Calculated maximum shift of a host atom, density of states near the Fermi level, outward shift of the neighbours and defect formation energy of point defects in crystals that contain silicon

This entry collects 13 point defects in crystals that contain silicon. For each one, the maximum shift of a host atom, density of states near the Fermi level, outward shift of the neighbours and defect formation energy were calculated with r2SCAN, and the runs were done in the unnamed plane-wave code.

```
crystal      crystal structure                                      defect  max. shift of a host atom (Å)  DOS within 0.4 eV of the Fermi level (states/eV per atom)  mean outward shift of neighbours (Å)  defect formation energy (eV)
CeCo2Si2                I4/mmm         Co-on-Ce antisite, cell of 25 atoms                           0.06                                                       0.98                                 −0.01                          4.08
LaFeSi                  P4/nmm                Si vacancy, cell of 23 atoms                           0.13                                                       0.93                                  0.00                          4.25
Ni3W2Si               P6_3/mmc                 W vacancy, cell of 35 atoms                           0.06                                                       0.85                                 −0.01                          3.06
Ti4Ni3PtSi4                 Pm  Si vacancy (site 1 of 4), cell of 23 atoms                           0.18                                                       0.62                                 −0.07                          3.96
Ti2SiGe                   P2/m         Si-on-Ge antisite, cell of 24 atoms                           0.10                                                       0.56                                 −0.03                         −0.10
TiSiGe                    Fdd2                Ge vacancy, cell of 35 atoms                           0.19                                                       0.43                                 −0.05                          1.99
YIr2Si2                 I4/mmm         Si-on-Ir antisite, cell of 25 atoms                           0.05                                                       0.32                                  0.05                          2.82
TaSi3C4                     Cm  Si vacancy (site 1 of 3), cell of 23 atoms                           0.20                                                       0.27                                  0.15                          1.64
PdPtSiGe                Pmc2_1                Pd vacancy, cell of 31 atoms                           0.25                                                       0.26                                 −0.09                          1.67
Si3Ge7C4                   R3m  Ge vacancy (site 3 of 7), cell of 41 atoms                           0.47                                                       0.20                                  0.37                          2.23
Si6GeSnC6                  R3m  Si vacancy (site 3 of 6), cell of 41 atoms                           0.44                                                       0.17                                  0.37                          6.26
Si5Ge3C2                    Cm  Ge vacancy (site 2 of 3), cell of 29 atoms                           0.53                                                       0.14                                 −0.30                          2.16
Si2Ge7Sn                   R3m         Ge-on-Sn antisite, cell of 40 atoms                           0.15                                                       0.03                                 −0.12                         −0.38
```

At 0.53 Å, the Ge vacancy in Si5Ge3C2 tops the table in maximum shift of a host atom, while the Si-on-Ir antisite in YIr2Si2 sits at the bottom with 0.05 Å. There is a general tendency for a higher density of states near the Fermi level to go with a smaller maximum shift of a host atom. Do not expect it to hold for every pair. There are exceptions, the Si vacancy in LaFeSi among them. Its density of states near the Fermi level (0.93 states/eV per atom) is higher than that of the Si-on-Ir antisite in YIr2Si2 (0.32 states/eV per atom), while its maximum shift of a host atom (0.13 Å) is larger than that of the Si-on-Ir antisite in YIr2Si2 (0.05 Å).

Defect energies are given for neutral defects, with atoms exchanged with the pure elements.